Density, formation energy and mean nearest-neighbour distance of crystals that contain selenium

Calculations with PET-OMAD-S, run in UPET, provide the density, formation energy and mean nearest-neighbour distance of the 8 crystals that contain selenium listed below. The column for mean atomic mass follows from the formula of each crystal and does not depend on the calculations.

| crystal | structure | mean atomic mass (u) | density (g/cm³) | formation energy (eV/atom) | mean nearest-neighbour distance (Å) |
|---|---|---|---|---|---|
| Ti3P2Se3 | P-62m | 55.3 | 5.3 | -0.7682 | 2.5103 |
| Al2Se3 | P6_1 | 58.2 | 4.0 | -0.8073 | 2.3942 |
| Na2Pd3Se4 | Fddd | 75.7 | 5.7 | -0.5845 | 2.5973 |
| Lu4SeS3 | Pm-3m | 109.4 | 9.2 | -1.6980 | 2.7016 |
| Cd4Te3Se | C2/m | 113.9 | 7.3 | -0.3057 | 2.8902 |
| Ga2Tl2Te2SeS | Pm | 114.3 | 7.0 | -0.4324 | 2.6427 |
| Hg3SeS2 | P-3m1 | 124.1 | 9.8 | -0.0867 | 2.7451 |
| Sn2Pb6Se7S | Imm2 | 129.1 | 7.7 | -0.5067 | 2.9503 |

As a rule, those crystals whose mean atomic mass is higher also have a formation energy that is higher. Not every crystal fits. Lu4SeS3 has a higher mean atomic mass than Ti3P2Se3 (109.4 u against 55.3 u), but a lower formation energy (-1.6980 eV/atom against -0.7682 eV/atom). The extremes of the formation energy in this set are Hg3SeS2, at -0.0867 eV/atom, and Lu4SeS3, at -1.6980 eV/atom, the former being the highest and the latter the lowest.